Below are the bulk modulus, minimum optical phonon frequency and shear modulus of 12 crystals of space group Imm2. We calculated them with SevenNet-0+D3(BJ), using SevenNet.

\begin{tabular}{lrrr}
\hline
crystal & bulk modulus (GPa) & min. optical phonon at Γ (cm⁻¹) & shear modulus (GPa) \\
\hline
AlInCu2O4 & 147.84 & 26 & 43.5 \\
Hf2SiGeO8 & 211.97 & 84 & 93.7 \\
Ti2SiGeO8 & 237.53 & 120 & 115.1 \\
WMo3Se2S6 & 57.68 & 25 & 26.7 \\
SrHf2PbO6 & 167.36 & 41 & 78.5 \\
TaNbN2 & 340.18 & 137 & 155.9 \\
Hf2SiSnO8 & 211.95 & 77 & 91.3 \\
In5Sb4As & 43.03 & 32 & 11.8 \\
Ti2SiSnO8 & 219.95 & 88 & 100.7 \\
Zr2SiSnO8 & 201.12 & 81 & 80.6 \\
Mo2TeS3 & 58.53 & 13 & 16.7 \\
ZnCd2O3 & 110.95 & 62 & 21.8 \\
\hline
\end{tabular}

The highest bulk modulus belongs to TaNbN2, with 340.18 GPa. The lowest bulk modulus belongs to In5Sb4As, with 43.03 GPa. Crystals with a higher bulk modulus tend to have a higher shear modulus as well. The rule is not strict. Compare Mo2TeS3 and WMo3Se2S6. Mo2TeS3 has the higher bulk modulus, 58.53 GPa against 57.68 GPa. But its shear modulus, 16.7 GPa, is lower than the 26.7 GPa of WMo3Se2S6. For the 5 crystals that contain silicon, the bulk modulus averages 216.50 GPa. For all the others it averages 132.22 GPa. Going down a group gives no steady trend here: Ti2SiSnO8 219.95 GPa, Zr2SiSnO8 201.12 GPa, Hf2SiSnO8 211.95 GPa. The bulk modulus does not rise or fall all the way. A calculation cannot show that a crystal can be made. Some of those listed exist only on paper.